### Calculated values of density and volume per atom across crystals of four elements

For 13 crystals of four elements, the density and volume per atom were calculated with PET-OMat-S using UPET, and the results are collected in the table below. Unlike the other columns, the mean atomic mass requires no calculation, as it is fixed by the formula.

```
crystal             density (g/cm³)  volume per atom (Å³)  mean atomic mass (u)
Al4Ga4As5P3 (Pm)                3.9                22.563                    53
Al2Ga2Sb3P (P3m1)               4.4                27.597                    74
ZrTi6C2N5 (Cm)                  5.5                10.213                    34
Si3Ge2SnC2 (Pm)                 4.8                16.243                    47
Sr2ZrRuO6 (P4/mmm)              5.7                13.561                    46
Al2In2Sb3As (Pmm2)              4.8                31.388                    90
GaNiCuPd (F-43m)                9.5                12.999                    75
MgZn2CdS4 (Cm)                  3.7                22.355                    49
TaNbW2C3 (R3m)                 13.5                11.948                    97
LaYAl2O6 (R32)                  5.8                10.788                    38
RbKSeBr6 (I-4m2)                3.6                35.067                    76
ZrNb5CN5 (P4mm)                 7.8                11.366                    53
NiCuAgPt (Pmmm)                12.7                13.879                   106
```

Crystals with a higher density generally have a smaller volume per atom, although the trend is not without exceptions. The tendency does not hold for NiCuAgPt and ZrTi6C2N5. The density is 12.7 g/cm³ for NiCuAgPt and 5.5 g/cm³ for ZrTi6C2N5, while the volume per atom is 13.879 Å³ and 10.213 Å³ respectively, so the volume per atom of NiCuAgPt is larger. NiCuAgPt is the denser of the two even though it has the larger volume per atom. The reason is that its atoms are heavier on average, at 106 u against 34 u for ZrTi6C2N5.